**Computed elastic constant C44, minimum optical phonon frequency, transverse speed of sound and Poisson's ratio for a set of crystals of four elements**

We calculated the elastic constant C44, minimum optical phonon frequency, transverse speed of sound and Poisson's ratio of 19 crystals of four elements with r2SCAN, using the unnamed code, and collect the results in the table below.

| crystal | C44 (GPa) | min. optical phonon at Γ (cm⁻¹) | transverse speed of sound (km/s) | Poisson's ratio |
|---|---|---|---|---|
| Sc2AlInO6 (R3) | 86.7 | 171 | 4.2 | 0.31 |
| ZrHfCO (P4/mmm) | 107.4 | 161 | 3.7 | 0.26 |
| Zr2HfCN2 (I4/mmm) | 164.2 | 160 | 4.5 | 0.21 |
| TiTaNb2C4 (I-4m2) | 195.9 | 149 | 5.1 | 0.21 |
| TaAlCoRu (P4mm) | 92.4 | 144 | 3.0 | 0.30 |
| Ti2TaNbC4 (P4/mmm) | 203.0 | 136 | 5.2 | 0.20 |
| TaWSi2Ge2 (P4/mmm) | 191.1 | 130 | 3.9 | 0.17 |
| TaWMoP3 (P3m1) | 190.9 | 126 | 3.7 | 0.25 |
| GaIn2BiO6 (R3) | 57.4 | 107 | 2.7 | 0.34 |
| CuPtIrRu (P4mm) | 145.8 | 96 | 2.9 | 0.28 |
| YGa2InO6 (P-3m1) | 106.9 | 94 | 3.6 | 0.32 |
| HfTaNb2N4 (P-6m2) | 176.7 | 83 | 4.2 | 0.24 |
| ZnCu2GeTe4 (I-42m) | 35.6 | 55 | 2.1 | 0.29 |
| Al5GaAs3N3 (P3m1) | 51.6 | 50 | 3.6 | 0.29 |
| Ga4SbAs2P (P3m1) | 35.6 | 43 | 2.9 | 0.24 |
| AlGa2In3As6 (P3m1) | 28.1 | 31 | 2.6 | 0.27 |
| Gd4BiSbN4 (P4/mmm) | 12.8 | 26 | 1.6 | 0.31 |
| AlGaIn2S6 (P-6m2) | 44.5 | −110 | 2.8 | 0.33 |
| Rb2TaNbO6 (P4/mmm) | 115.3 | −257 | 4.4 | 0.23 |

The transverse speed of sound and the elastic constant C44 are positively correlated: where the transverse speed of sound is higher, the elastic constant C44 is usually higher too. This trend is not without exceptions. Sc2AlInO6 has a higher transverse speed of sound than CuPtIrRu (4.2 km/s against 2.9 km/s), yet its elastic constant C44 is lower (86.7 GPa against 145.8 GPa). Negative values in the phonon table should be read as imaginary frequencies. Their presence shows that the structure, as given, is not dynamically stable.